SevenNet 0.13.0 was used to compute the formation energy, minimum optical phonon frequency, mean nearest-neighbour distance and maximum zone-centre phonon frequency without LO shift of 10 crystals that contain tellurium with SevenNet-l3i5. The table collects the results.

```
crystal	structure	formation energy (eV/atom)	min. optical phonon at Γ (cm⁻¹)	mean nearest-neighbour distance (Å)	max. phonon at Γ, no LO shift (cm⁻¹)
BaNaLaTeO6	F-43m	-2.168	-208	2.161	730.24
SnTe2O6	Pa-3	-1.209	-41	1.919	792.60
Na4MnTe2Cl2	I4/mmm	-1.053	-38	2.766	256.38
Na4CaTe2Cl2	I4/mmm	-1.390	-34	2.840	280.98
Cd2FeAgTe4	Cm	-0.191	18	2.736	210.18
Zn4HgTe2Se3	R3m	-0.504	19	2.557	201.79
AlAuTe2	I-42d	-0.340	30	2.712	283.13
MgZn2Cd2Te5	Imm2	-0.551	31	2.753	247.14
Zn5Te4Se	I-4m2	-0.523	42	2.627	190.80
GeTe	R3m	-0.098	107	2.837	138.01
```

In most cases, the crystal with the higher formation energy also has the higher minimum optical phonon frequency. Not every crystal fits. Cd2FeAgTe4 has a higher formation energy than MgZn2Cd2Te5, -0.191 eV/atom against -0.551 eV/atom. Yet its minimum optical phonon frequency is lower, 18 cm⁻¹ against 31 cm⁻¹. At the top for formation energy stands GeTe, with -0.098 eV/atom. At the bottom stands BaNaLaTeO6, with -2.168 eV/atom.

The table lists phonon frequencies. Negative values are a common way to write imaginary frequencies. Where they appear, the structure is unstable in this form.